We calculated the density and lattice parameter a of 11 crystals of the Cu3Au type with PBE. The calculations were run in VASP 6.6.1. The results are in the table. Unlike the other columns, the mean atomic mass is not calculated. It is taken from the formula.

```
crystal  density (g/cm³)  mean atomic mass (u)  a (Å)
SrB3                3.51                 30.01   3.84
Na3Mn               1.79                 30.98   4.86
NiGe3               6.97                 69.15   4.04
Cd3C                7.96                 87.31   4.18
BeSn3               6.45                 91.29   4.55
Ni3Os              12.93                 91.58   3.61
HgGe3               8.24                104.62   4.39
In3Se               6.39                105.86   4.80
TlRu3              13.29                126.90   3.99
AlOs3              17.18                149.42   3.87
InW3               16.23                166.58   4.09
```

Of all the crystals, AlOs3 has the highest density (17.18 g/cm³). Na3Mn has the lowest density (1.79 g/cm³). Crystals with a higher mean atomic mass mostly have a higher density as well. This is a trend, not a strict rule.

In3Se does not fit the trend when compared with Cd3C. It has the higher mean atomic mass of the two (105.86 u and 87.31 u). However, its density is lower (6.39 g/cm³ and 7.96 g/cm³). In3Se is less dense than Cd3C even with heavier atoms. Its volume per atom is larger. It is 27.50 Å³ for In3Se and 18.22 Å³ for Cd3C. A similar mean atomic mass does not mean a similar density. BeSn3 and Ni3Os have 91.29 u and 91.58 u for mean atomic mass. For density they have 6.45 g/cm³ and 12.93 g/cm³.